Density of states near the Fermi level and maximum atomic spin moment calculated for films with (001) faces

This table records the calculated density of states near the Fermi level and maximum atomic spin moment for 10 films with (001) faces. All calculations were done with LDA in SIESTA. The crystal structures had been relaxed beforehand with PBEsol.

<table>
<tr><th>crystal</th><th>crystal structure</th><th>film</th><th>DOS within 0.2 eV of the Fermi level (states/eV per atom)</th><th>max. spin moment of an atom (μB)</th></tr>
<tr><td>FeCo(001)</td><td>Imma</td><td>15.9 Å</td><td>0.83</td><td>2.8</td></tr>
<tr><td>Co2Ni3(001)</td><td>Immm</td><td>6.1 Å</td><td>1.26</td><td>1.8</td></tr>
<tr><td>V4GaS8(001)</td><td>F-43m</td><td>4.8 Å</td><td>0.48</td><td>0.7</td></tr>
<tr><td>MnFe2Ni3(001)</td><td>P2/m</td><td>6.1 Å</td><td>1.29</td><td>2.8</td></tr>
<tr><td>NiCu(001)</td><td>C2/m</td><td>15.4 Å</td><td>1.15</td><td>0.2</td></tr>
<tr><td>NiPd(001)</td><td>C2/m</td><td>13.0 Å</td><td>1.65</td><td>0.8</td></tr>
<tr><td>MnAlGe(001)</td><td>P4/nmm</td><td>17.5 Å</td><td>0.69</td><td>2.0</td></tr>
<tr><td>MnFe2(001)</td><td>Fmmm</td><td>17.9 Å</td><td>1.27</td><td>2.2</td></tr>
<tr><td>AlCoRu(001)</td><td>Cmcm</td><td>8.5 Å</td><td>1.34</td><td>1.4</td></tr>
<tr><td>Fe2Si(001)</td><td>I4/mmm</td><td>17.6 Å</td><td>0.94</td><td>2.2</td></tr>
</table>

In this set, the density of states near the Fermi level was highest for NiPd(001), with 1.65 states/eV per atom, and lowest for V4GaS8(001), with 0.48 states/eV per atom. The values did not reveal any clear link between the density of states near the Fermi level and the maximum atomic spin moment. The 4 crystals that contain nickel had a mean density of states near the Fermi level of 1.34 states/eV per atom, against 0.93 states/eV per atom for the remaining crystals.